The table below lists the distance to the site's neighbours and change in volume per atom of 9 point defects in crystals that contain antimony, which we calculate with PBEsol in GPAW 26.7.0.

| crystal | crystal structure | defect | mean distance to neighbours (Å) | change in volume (%) |
|---|---|---|---|---|
| GaIn3SbAs3 | Pmm2 | 16.7% Te, +1% biaxial strain in the (001) plane | 2.81 | 2.98 |
| K2TaSbO6 | P4/mmm | 16.7% N | 2.00 | 2.33 |
| Al4Ga4SbAs7 | Pm | Sn-doped, cell of 32 atoms | 2.64 | 2.00 |
| Al7Sb2P5 | R3m | Pb-doped, cell of 42 atoms | 2.70 | 1.87 |
| Ga3SbAs2 | Imm2 | 10% S | 2.49 | 0.47 |
| Ga6SbAs5 | P3m1 | Cd-doped, cell of 36 atoms | 2.58 | 0.36 |
| AlIn2Sb2As | P3m1 | 12.5% Cd | 2.67 | −0.68 |
| GaInSbAs | Pm | 12.5% S | 2.55 | −1.08 |
| Bi3SbTe4Se2 | Cm | 25% As | 2.83 | −5.10 |

The table places GaIn3SbAs3 with 16.7% Te at one end of the change in volume per atom range, with 2.98 %, and Bi3SbTe4Se2 with 25% As at the other, with −5.10 %. In this table, change in volume per atom and distance to the site's neighbours show no clear relation.